## Calculated minimum optical phonon frequency, mean nearest-neighbour distance and maximum zone-centre phonon frequency without LO shift of crystals that contain molybdenum

For 8 crystals that contain molybdenum, the minimum optical phonon frequency, mean nearest-neighbour distance and maximum zone-centre phonon frequency without LO shift were computed with PET-OMAD-S in UPET, and the results appear in the table. The mean atomic mass in the table was not a result of the calculations. It followed directly from the chemical formula.

```
crystal	min. optical phonon at Γ (cm⁻¹)	mean atomic mass (u)	mean nearest-neighbour distance (Å)	max. phonon at Γ, no LO shift (cm⁻¹)
Cr2MoO9 (Cmmm)	-525.8	29	1.8035	828.2
W3MoO12 (Pmm2)	-136.8	52	1.8249	1012.5
VMo3C2 (Pc)	141.5	60	2.0508	724.1
TiMoN2 (R-3m)	-72.7	43	2.1033	585.1
VMoS5 (I4mm)	-29.1	44	2.1911	527.2
ZrMoSnC (Pmm2)	38.6	79	2.2288	664.7
NbV4Mo (F-43m)	164.1	65	2.6114	405.2
TaNbMo2 (Heusler)	175.3	116	2.7669	240.7
```

The largest mean nearest-neighbour distance belonged to TaNbMo2 (2.7669 Å), the smallest to Cr2MoO9 (1.8035 Å). Crystals with a higher maximum zone-centre phonon frequency without LO shift mostly had a smaller mean nearest-neighbour distance. Not every pair followed this tendency. W3MoO12 had the higher maximum zone-centre phonon frequency without LO shift (1012.5 cm⁻¹ against 828.2 cm⁻¹ for Cr2MoO9), yet its mean nearest-neighbour distance was larger: 1.8249 Å against 1.8035 Å. In the table of phonon frequencies, a negative value stood for an imaginary frequency, which meant that the structure was not stable in this form.